Table of maximum shift of a host atom, maximum gap near the Fermi level and defect formation energy for point defects in crystals that contain zinc

The table below covers 9 point defects in crystals that contain zinc. Its columns give the maximum shift of a host atom, maximum gap near the Fermi level and defect formation energy. None of these values was measured. They come from PBEsol calculations in the unnamed code.

```
crystal	crystal structure	defect	max. shift of a host atom (Å)	max. gap near the Fermi level (eV)	defect formation energy (eV)
Mg5Zn2O7	C2/m	O vacancy (next to 4 Mg and 2 Zn), cell of 55 atoms	0.38	2.2	5.5
Mg2ZnO3	P2_1/m	O vacancy (next to 5 Mg and 1 Zn), cell of 23 atoms	0.49	2.0	6.0
Mg5ZnO6	Amm2	O vacancy (site 5 of 6), cell of 47 atoms	0.29	1.9	5.6
Mg3ZnSi4N8	P1	N interstitial, cell of 33 atoms	0.73	1.7	4.3
Zn2CdSe3	P6_3mc	Zn vacancy (site 2 of 2), cell of 47 atoms	0.22	0.8	3.1
Zn3Be2SeS4	R3m	S vacancy (site 4 of 4), cell of 39 atoms	0.39	0.8	3.7
Zn3Cd3Te4Se2	P3m1	Te interstitial, cell of 37 atoms	0.81	0.4	1.4
ZnHg2Te3	C2	Zn-on-Hg antisite, cell of 24 atoms	0.22	0.3	-0.2
Zn3Hg2S5	R3m	Hg-on-Zn antisite (site 2 of 3), cell of 30 atoms	0.17	0.3	1.2
```

Crystals with a higher defect formation energy tend to have a larger maximum gap near the Fermi level as well. The tendency does not always hold. For the O vacancy in Mg2ZnO3 the defect formation energy is 6.0 eV, for the O vacancy in Mg5Zn2O7 it is 5.5 eV. The maximum gap near the Fermi level of the O vacancy in Mg2ZnO3 is 2.0 eV, which is smaller than the 2.2 eV of the O vacancy in Mg5Zn2O7. The O vacancy in Mg2ZnO3 has the highest defect formation energy in the table, at 6.0 eV. The Zn-on-Hg antisite in ZnHg2Te3 has the lowest defect formation energy, at −0.2 eV. All defects here are neutral, and their energies refer to atoms exchanged with the pure elements.